The table below lists the effective electron mass and minimum direct gap of 6 crystals of space group R3m. All values were calculated with mBJ in VASP. Structural relaxation had been carried out separately, with LDA, prior to these calculations.

| crystal | electron mass (mₑ) | minimum direct gap (eV) |
|---|---|---|
| SiC | 0.51 | 4.14 |
| ZrSnPb2O6 | 0.39 | 4.04 |
| MgZn4S5 | 0.28 | 3.95 |
| SnPbTeS | 0.42 | 1.54 |
| Cd2Sn2Se3S | 0.22 | 0.94 |
| SiSnC3 | 0.20 | 0.52 |

The effective electron mass was largest for SiC, at 0.51 mₑ, and smallest for SiSnC3, at 0.20 mₑ. Crystals with a larger minimum direct gap generally also had a larger effective electron mass. This did not hold for ZrSnPb2O6 and SnPbTeS. The minimum direct gap of ZrSnPb2O6, 4.04 eV, exceeded that of SnPbTeS, 1.54 eV, but the effective electron mass of ZrSnPb2O6 was smaller, at 0.39 mₑ against 0.42 mₑ.